## Calculated density of states near the Fermi level and distance to the site's neighbours for point defects in crystals that contain tungsten

Listed are 12 point defects in crystals that contain tungsten. For each, density of states near the Fermi level and distance to the site's neighbours were calculated with PBEsol, using VASP.

\begin{tabular}{lrrrr}
\hline
crystal & crystal structure & defect & DOS within 0.4 eV of the Fermi level (states/eV per atom) & mean distance to neighbours (Å) \\
\hline
Al5CuWMo & P4/mmm & Sn-doped, cell of 32 atoms & 0.2 & 2.856 \\
W3MoSi8 & Cmmm & As-doped, cell of 24 atoms & 0.2 & 2.649 \\
W4MoN5 & P-6m2 & C-doped, cell of 40 atoms & 0.5 & 2.173 \\
WMoN & I4\_1md & 25\% B & 0.5 & 2.130 \\
W3Mo & I4/mmm & 25\% Nb, +1\% biaxial strain in the (001) plane & 0.5 & 2.753 \\
NbW2Mo & Pmmm & 25\% Ta & 0.4 & 2.751 \\
WMoTe4 & – & 12.5\% As, sheet & 0.3 & 2.530 \\
Ta2WMo & C2/m & 12.5\% Bi & 0.7 & 2.875 \\
ZrAl6W & C2/m & 2.78\% Sn, +1\% biaxial strain in the (001) plane & 0.3 & 2.911 \\
Ti3WSi4 & Pmm2 & Mn-doped, cell of 32 atoms & 0.6 & 2.690 \\
WN & P6\_3/mmc & Mn-doped, cell of 32 atoms & 0.4 & 2.165 \\
WMoN2 & P-6m2 & 16.7\% Sn & 0.5 & 2.673 \\
\hline
\end{tabular}

Distance to the site's neighbours ranges from 2.130 Å for WMoN with 25% B to 2.911 Å for ZrAl6W with 2.78% Sn. In this table, distance to the site's neighbours does not follow density of states near the Fermi level in any clear way. For the 4 entries that contain nitrogen, the mean distance to the site's neighbours is 2.285 Å. It is 2.752 Å for all other entries.